**A look at minimum direct gaps in crystals of three elements**

What follows are the calculated minimum direct gaps of 15 crystals of three elements. The method was PBE0, and the program was VASP 6.6.1. The crystal structures were relaxed beforehand with PBEsol. The mean atomic mass comes from the formula alone, not from the calculations.

| crystal | structure | minimum direct gap (eV) | mean atomic mass (u) |
|---|---|---|---|
| GaIn3O6 | R3 | 3.78 | 51 |
| ScTaO4 | Pc | 5.36 | 48 |
| In2AsP | R3m | 1.49 | 84 |
| Mg3ZnO4 | Pm-3m | 5.97 | 25 |
| Ga3InP4 | P-43m | 2.78 | 56 |
| Ga4InP5 | R3m | 2.73 | 55 |
| GaAlP2 | Cm | 3.35 | 40 |
| Ba4GeBr4 | P-43m | 1.18 | 105 |
| GeSiC2 | P3m1 | 4.87 | 31 |
| Ga2AsP | P3m1 | 2.36 | 61 |
| Al2GaSb3 | I-4m2 | 2.05 | 81 |
| HfTi3O8 | C222 | 4.54 | 38 |
| ZnCd2Te3 | Imm2 | 2.36 | 112 |
| Lu2SeO2 | P-3m1 | 3.88 | 92 |
| LaPO4 | P6_222 | 7.92 | 39 |

The minimum direct gap is largest for LaPO4 (7.92 eV) and smallest for Ba4GeBr4 (1.18 eV). In most cases, the crystals with the higher mean atomic mass show the smaller minimum direct gap. Compare Lu2SeO2 with Ga4InP5. The mean atomic mass is 92 u for Lu2SeO2 and 55 u for Ga4InP5. The minimum direct gap is 3.88 eV for Lu2SeO2 and 2.73 eV for Ga4InP5. So Lu2SeO2 has the higher mean atomic mass but the larger minimum direct gap. Crystals that contain oxygen number 6 here. They have a mean minimum direct gap of 5.24 eV, while the others have one of 2.57 eV.